Computed mean nearest-neighbour distance, elastic constant C44, shear modulus and bulk modulus for a set of crystals that contain zinc

Listed in this table are 10 crystals that contain zinc, together with their mean nearest-neighbour distance, elastic constant C44, shear modulus and bulk modulus. All values were calculated with WC using GPAW.

```
crystal    structure  mean nearest-neighbour distance (Å)  C44 (GPa)  shear modulus (GPa)  bulk modulus (GPa)
ZnO        rock salt                                 2.13      85.42                 71.0               189.9
LaZn       CsCl type                                 3.20      38.42                 26.6                53.8
ZnAg       CsCl type                                 2.70      63.94                 26.3               114.1
Mg3ZnO4        Pm-3m                                 2.12     127.32                110.4               165.3
NbZn3     Cu3Au type                                 2.74      99.45                 80.6               139.4
ZnCu       CsCl type                                 2.53      95.57                 36.3               135.6
ZnTe     zinc blende                                 2.62      32.64                 24.4                51.2
YZn        CsCl type                                 3.05      46.90                 35.1                67.6
VZn3      Cu3Au type                                 2.67      96.80                 73.7               133.9
ZrZn3     Cu3Au type                                 2.83      77.30                 50.9               108.9
```

Of the crystals in the table, Mg3ZnO4 has the highest elastic constant C44, at 127.32 GPa, and ZnTe the lowest, at 32.64 GPa. A tendency is apparent: the shear modulus is mostly higher in those crystals where the elastic constant C44 is higher. The tendency does not hold for ZnAg and LaZn. With an elastic constant C44 of 63.94 GPa, ZnAg lies above LaZn at 38.42 GPa, yet the shear modulus of ZnAg is lower, with 26.3 GPa against 26.6 GPa. The shear modulus of ZnCu is 36.3 GPa, that of VZn3 is 73.7 GPa, even though the two crystals hardly differ in elastic constant C44 (95.57 GPa and 96.80 GPa).